Calculated density, maximum zone-centre phonon frequency without LO shift, volume per atom and minimum optical phonon frequency of crystals that contain germanium

Calculations with MACE-MPA-0, carried out in MACE, yielded the density, maximum zone-centre phonon frequency without LO shift, volume per atom and minimum optical phonon frequency of the 9 crystals that contain germanium shown in the table.

| crystal | structure | density (g/cm³) | max. phonon at Γ, no LO shift (cm⁻¹) | volume per atom (Å³) | min. optical phonon at Γ (cm⁻¹) |
|---|---|---|---|---|---|
| LaIrGe3 | I4mm | 9.0 | 244.8 | 20.309 | 83.20 |
| Ni3PdGe4 | Pm | 8.2 | 250.1 | 14.425 | 86.62 |
| V4Ni4Si3Ge | Pm | 6.6 | 369.1 | 12.405 | 110.73 |
| Zr2SiGe | Pmmm | 6.3 | 304.4 | 18.743 | 78.25 |
| Mg2WGeO6 | R3 | 5.7 | 779.7 | 11.702 | -104.07 |
| Ge5Sn | P-62m | 5.3 | 256.4 | 25.251 | 65.18 |
| InAgGeSe4 | I-4 | 5.2 | 233.1 | 27.618 | 45.15 |
| Sr2CdGeO5 | Pmm2 | 5.1 | 795.0 | 15.954 | -254.79 |
| Si6Ge5Sn | P3m1 | 4.0 | 410.0 | 22.703 | 43.01 |

A higher minimum optical phonon frequency is in general accompanied by a higher density. An exception is formed by V4Ni4Si3Ge and LaIrGe3: V4Ni4Si3Ge has the higher minimum optical phonon frequency (110.73 cm⁻¹ against 83.20 cm⁻¹), yet its density is lower (6.6 g/cm³ against 9.0 g/cm³). Likewise, InAgGeSe4 is found to have a higher minimum optical phonon frequency than Mg2WGeO6, 45.15 cm⁻¹ as opposed to -104.07 cm⁻¹, while its density is nevertheless lower, with 5.2 g/cm³ for InAgGeSe4 and 5.7 g/cm³ for Mg2WGeO6. A negative entry in the table of phonon frequencies is to be read as an imaginary frequency. Such a frequency indicates that the structure, in this form, is not stable.